### Crystals of space group P4/mmm: calculated effective electron mass and band gap

The table below lists the effective electron mass and band gap of 9 crystals of space group P4/mmm, calculated with PBE in VASP.

| crystal | electron mass (mₑ) | band gap (eV) |
|---|---|---|
| LaAl2BiO6 | 0.423 | 2.9 |
| Ba4Zr3SnO12 | 0.580 | 2.5 |
| LaYGa2O6 | 0.576 | 3.0 |
| YSc2GaN4 | 0.220 | 0.3 |
| LiMg6InO8 | 0.379 | 2.2 |
| LiMg6AlO8 | 0.369 | 3.5 |
| LiMg6GaO8 | 0.428 | 2.4 |
| Ba3ZrHf2O9 | 0.539 | 3.3 |
| Ce3TiO8 | 1.959 | 1.3 |

Within this set, the band gap does not vary in any consistent way with the effective electron mass.

Band gaps calculated with PBE are usually smaller than measured ones.